# Results for films with (100) faces: ionisation energy, minimum direct gap and electron affinity

Below are the ionisation energy, minimum direct gap and electron affinity of 9 films with (100) faces. They were calculated with VASP 6.6.1, using vdW-DF-cx. These calculations started from structures that had already been relaxed with PBEsol.

| crystal | crystal structure | film | ionisation energy (eV) | minimum direct gap (eV) | electron affinity (eV) |
|---|---|---|---|---|---|
| KLaTi2O6(100) | I-42m | 10.9 Å | 6.264 | 2.43 | 3.84 |
| YSc2In3N6(100) | – | 10 Å, Y at the surface | 3.583 | 0.29 | 3.32 |
| ZrO2(100) | P4_2/nmc | 9.0 Å | 5.218 | 3.05 | 2.24 |
| SiSn(100) | Imm2 | 8.4 Å, H-capped | 4.633 | 1.09 | 3.55 |
| SnPb2TeSe2(100) | Imm2 | 8.7 Å | 4.540 | 0.54 | 4.00 |
| CsCNO(100) | Pnma | 11.7 Å | 5.873 | 4.02 | 1.85 |
| HfTiO4(100) | Pmn2_1 | 7.8 Å | 7.451 | 3.90 | 3.56 |
| SnSiO4(100) | P-42_1m | 8.9 Å | 7.794 | 2.01 | 5.78 |
| SiO2(100) | rutile | 8.4 Å | 8.805 | 4.78 | 4.03 |

Crystals with a larger minimum direct gap mostly had a higher ionisation energy as well. CsCNO(100) and SnSiO4(100) did not follow this tendency. CsCNO(100) had the larger minimum direct gap of the two (4.02 eV against 2.01 eV), but its ionisation energy of 5.873 eV was lower than the 7.794 eV of SnSiO4(100). Of all entries, the ionisation energy of SiO2(100) was highest (8.805 eV), and that of YSc2In3N6(100) was lowest (3.583 eV).